The following 10 crystals of two elements are listed with their Fermi velocity and density of states near the Fermi level, as calculated in CP2K with PBE. The calculations use structures relaxed earlier with LDA. Mean atomic mass: from the formula, not from the calculations.

| crystal | structure | mean atomic mass (u) | mean Fermi velocity (×10⁵ m/s) | DOS within 0.2 eV of the Fermi level (states/eV per atom) |
|---|---|---|---|---|
| Ce3Ga | Cu3Au type | 122.52 | 1.20 | 2.958 |
| CuO | P4_2/mmc | 39.77 | 3.02 | 0.547 |
| CrP | NiAs type | 41.48 | 3.63 | 0.594 |
| WAs | I4_1md | 129.38 | 4.22 | 0.613 |
| Hf2Cu | I4/mmm | 140.18 | 4.26 | 0.478 |
| Zr2Au | I4/mmm | 126.47 | 4.48 | 0.524 |
| VO | rock salt | 33.47 | 4.64 | 1.087 |
| Al3Co | Cu3Au type | 34.97 | 5.60 | 0.362 |
| Pd3Te | Fm-3m | 111.72 | 6.84 | 0.434 |
| ZnCu3 | R-3m | 64.00 | 10.42 | 0.276 |

Density of states near the Fermi level ranges from 0.276 states/eV per atom for ZnCu3 to 2.958 states/eV per atom for Ce3Ga. In most cases, the higher the density of states near the Fermi level, the lower the Fermi velocity. Compare VO and CuO: density of states near the Fermi level 1.087 states/eV per atom against 0.547 states/eV per atom, Fermi velocity 4.64 ×10⁵ m/s against 3.02 ×10⁵ m/s. Here the higher density of states near the Fermi level comes with a Fermi velocity that is higher.